# Band gaps in a set of crystals that contain oxygen

Using PBE in GPAW, the band gaps were calculated for 20 crystals that contain oxygen, and these values make up the table below. The mean atomic mass is included for comparison, and it is obtained from the chemical formula rather than from the calculations.

| crystal | structure | band gap (eV) | mean atomic mass (u) |
|---|---|---|---|
| HfSiO4 | C222_1 | 4.693 | 45.10 |
| Al3GaO6 | R32 | 4.529 | 24.67 |
| ZrSiO4 | Fmmm | 4.136 | 30.55 |
| SiGeO4 | P-6m2 | 3.957 | 27.45 |
| LaYTa2O8 | P2 | 3.945 | 59.81 |
| MgSnB2O6 | R-3 | 3.692 | 26.06 |
| Si3SnO8 | R3m | 3.079 | 27.58 |
| ZrHf2TiO8 | Cmm2 | 2.517 | 52.01 |
| BaSr2Ti4PbO12 | P4/mmm | 1.846 | 45.16 |
| Hg3WPb3Sb2O14 | P321 | 1.840 | 81.51 |
| Zn4S3O | P-43m | 1.054 | 46.71 |
| MgZnGeO3 | P3m1 | 0.943 | 35.05 |
| KTlO2 | R-3m | 0.920 | 68.87 |
| TiIrRu2O8 | P2/m | 0.000 | 47.52 |
| Al2TeO2 | I4/mmm | 0.000 | 42.71 |
| TiWO5 | Amm2 | 0.000 | 44.53 |
| Na6SiO | P-6m2 | 0.000 | 22.75 |
| HfTiW2O8 | Pmma | 0.000 | 60.17 |
| HfV3O8 | Cmmm | 0.000 | 38.28 |
| NbV2MoO8 | Pmmm | 0.000 | 34.89 |

The mean atomic mass does not follow the band gap in any obvious pattern across this set of crystals. In terms of band gap, BaSr2Ti4PbO12 and Hg3WPb3Sb2O14 are almost the same (1.846 eV against 1.840 eV), whereas their mean atomic mass is clearly different (45.16 u against 81.51 u). Taking only the 5 crystals that contain silicon, the mean band gap is 3.173 eV, while for the remaining crystals it is 1.419 eV.

Calculations like these do not establish whether all of the crystals can be made in practice, and some of them exist only on paper.